**Reading a table of sheets that contain sulfur: ionisation energy, band gap and electron affinity**

For this exercise we take 12 sheets that contain sulfur and tabulate their ionisation energy, band gap and electron affinity. Every value was calculated with HSE06, using VASP. Before these calculations were made, each structure was relaxed using r2SCAN.

\begin{tabular}{lrrr}
\hline
crystal & ionisation energy (eV) & band gap (eV) & electron affinity (eV) \\
\hline
TiPt2TeSe4S & 5.2 & 0.7 & 4.463 \\
Bi2Sb2Te4SeS & 5.5 & 1.1 & 4.372 \\
Pt3Te2Se2S2 & 5.5 & 1.3 & 4.246 \\
W3Se4S2 & 5.7 & 2.1 & 3.577 \\
Sc2Sn2S5 & 5.9 & 0.6 & 5.256 \\
Sc2Ge2S5 & 6.3 & 1.4 & 4.817 \\
Pt3Se4S2 & 6.3 & 2.0 & 4.217 \\
Ga2SeS & 6.4 & 3.1 & 3.353 \\
Sc2Pb2S5 & 6.6 & 1.2 & 5.413 \\
HfPtS4 & 6.6 & 1.7 & 4.945 \\
Hf3SnSe2S6 & 6.8 & 0.9 & 5.860 \\
TiSnS4 & 7.0 & 0.9 & 6.088 \\
\hline
\end{tabular}

As a general tendency, where the band gap is larger, the electron affinity is smaller. This does not hold for every pair. Although the band gap of Sc2Pb2S5 (1.2 eV) is larger than that of TiPt2TeSe4S (0.7 eV), the electron affinity of Sc2Pb2S5 is larger: 5.413 eV against 4.463 eV.

A further case runs against the trend. For HfPtS4 the band gap is 1.7 eV and for Bi2Sb2Te4SeS it is 1.1 eV, so HfPtS4 has the larger band gap. Even so, the electron affinity of HfPtS4, 4.945 eV, is larger than the 4.372 eV of Bi2Sb2Te4SeS. Of all the crystals listed, TiSnS4 has the largest electron affinity (6.088 eV) and Ga2SeS the smallest (3.353 eV).